Below are 11 point defects in crystals that contain arsenic, each with its distance to the site's neighbours and change in volume per atom as calculated with MACE-MPA-0 in MACE.

```
crystal       crystal structure                      defect  mean distance to neighbours (Å)  change in volume (%)
AlIn5As4P2                   Pm  Te-doped, cell of 24 atoms                           2.8599                  1.41
TaNb5As3P3                   Cm                    11.1% Si                           2.5935                 -0.13
TaNb3As2P2                 Pmm2                     12.5% S                           2.5528                 -0.04
In2CdSnAs4                I-42m  Bi-doped, cell of 32 atoms                           2.7954                  1.26
ZnGeAs2                   I-42d  Si-doped, cell of 32 atoms                           2.3872                 -0.58
AlGa2InSbAs3                 Cm  Cd-doped, cell of 32 atoms                           2.6775                  0.03
AlGaAsP              I2_12_12_1  Ge-doped, cell of 32 atoms                           2.4618                  0.34
Mg2Si2AsP3                   C2                     6.67% S                           2.4661                 -0.36
K3Ag3As2                   R-3m   S-doped, cell of 32 atoms                           2.4945                 -0.06
Ga2AsN                     P3m1                     11.1% C                           2.0552                 -0.41
Al3CuAs2Se2               P-4m2  Sb-doped, cell of 32 atoms                           2.6130                  1.51
```

Te-doped AlIn5As4P2 has the largest distance to the site's neighbours in the table, at 2.8599 Å, and Ga2AsN with 11.1% C the smallest, at 2.0552 Å. Ranking the crystals by change in volume per atom and by distance to the site's neighbours gives broadly similar orders, with a larger change in volume per atom usually meaning a larger distance to the site's neighbours. Ge-doped AlGaAsP departs from this tendency: its change in volume per atom is larger than that of TaNb5As3P3 with 11.1% Si (0.34 % against -0.13 %), yet its distance to the site's neighbours is smaller (2.4618 Å against 2.5935 Å). Averaged over the 3 crystals that contain indium, the distance to the site's neighbours is 2.7776 Å, compared with 2.4530 Å for the rest.